This table records the calculated density and lattice parameter a for 9 crystals with the fcc structure. All calculations were done with PBEsol+D3(BJ) in GPAW.

```
crystal  density (g/cm³)  a (Å)
Ni                   9.5   3.45
Cu                   9.6   3.52
Zn                   8.1   3.77
Ti                   5.1   3.98
Ag                  11.3   3.99
In                   7.9   4.59
Sb                   8.2   4.62
Pb                  12.1   4.84
Sr                   3.0   5.81
```

The lattice parameter a ranged from 3.45 Å for Ni to 5.81 Å for Sr, so these two crystals had the smallest and the largest lattice parameter a in the set. Within this set, knowing the density of a crystal said little about its lattice parameter a.